Here are 18 crystals of space group P-6m2 that contain carbon with their Poisson's ratio, mean nearest-neighbour distance and elastic constant C11. None of these numbers were measured. They come from PBEsol calculations run in VASP.

| crystal | Poisson's ratio | mean nearest-neighbour distance (Å) | C11 (GPa) |
|---|---|---|---|
| TiW2CN2 | 0.2066 | 2.156 | 717.47 |
| W3Mo2C5 | 0.2084 | 2.188 | 713.38 |
| TiNbAlC | 0.2115 | 2.303 | 331.92 |
| WMo2C3 | 0.2183 | 2.185 | 675.63 |
| CrMoCN | 0.2192 | 2.058 | 650.58 |
| TiMo2CN2 | 0.2206 | 2.148 | 633.79 |
| NbMo2CN2 | 0.2270 | 2.179 | 669.39 |
| TiV2CN2 | 0.2300 | 2.082 | 550.56 |
| TaAlMoC | 0.2351 | 2.293 | 360.48 |
| ZrHfC2 | 0.2434 | 2.311 | 433.67 |
| Nb2WCN2 | 0.2462 | 2.183 | 591.41 |
| V2W3C5 | 0.2467 | 2.146 | 623.39 |
| TiNb2CN2 | 0.2622 | 2.188 | 535.11 |
| TaMoC2 | 0.2636 | 2.201 | 565.99 |
| KSrCO3F | 0.2984 | 1.829 | 86.94 |
| Ta4NbC5 | 0.3048 | 2.256 | 520.29 |
| ZrVC2 | 0.3405 | 2.121 | 264.33 |
| CdAgHCO3 | 0.4334 | 1.617 | 111.01 |

There is a clear trend. A higher Poisson's ratio tends to come with a lower elastic constant C11. A few crystals may break it. The tendency does not hold for V2W3C5 and TiNbAlC. With 0.2467 against 0.2115, V2W3C5 has the higher Poisson's ratio, but with 623.39 GPa against 331.92 GPa, its elastic constant C11 is higher. W3Mo2C5 and TiNbAlC have nearly the same Poisson's ratio, 0.2084 and 0.2115. Their elastic constant C11 differs clearly, though: 713.38 GPa against 331.92 GPa. The Poisson's ratio ranges from 0.2066 for TiW2CN2 up to 0.4334 for CdAgHCO3.